Computed electron affinity and ionisation energy in films with (10-10) faces

For this exercise I calculated the electron affinity and ionisation energy of 7 films with (10-10) faces with PBEsol, running VASP 6.6.1, and collected the results in the table below. I took crystal structures that had already been relaxed with PBE.

```
crystal        crystal structure              film  electron affinity (eV)  ionisation energy (eV)
ZnO(10-10)              wurtzite             5.7 Å                   4.650                     5.9
CdSe(10-10)             wurtzite             7.6 Å                   4.464                     5.8
CdTe(10-10)             wurtzite            16.2 Å                   4.301                     5.3
SiC(10-10)              wurtzite  16.1 Å, H-capped                   2.498                     4.9
NaS(10-10)                 P-62m            17.7 Å                   3.499                     3.8
Li3Bi(10-10)            P6_3/mmc             8.3 Å                   3.593                     3.6
BaLiBi(10-10)              P-62m            14.5 Å                   2.221                     2.7
```

Of all entries, ZnO(10-10) has the largest electron affinity, at 4.650 eV, and BaLiBi(10-10) the smallest, at 2.221 eV. I see a tendency for electron affinity and ionisation energy to go up together, with some exceptions. Compare Li3Bi(10-10) with SiC(10-10): with electron affinity values of 3.593 eV and 2.498 eV, the electron affinity of Li3Bi(10-10) is larger. Its ionisation energy, however, is lower, at 3.6 eV against 4.9 eV.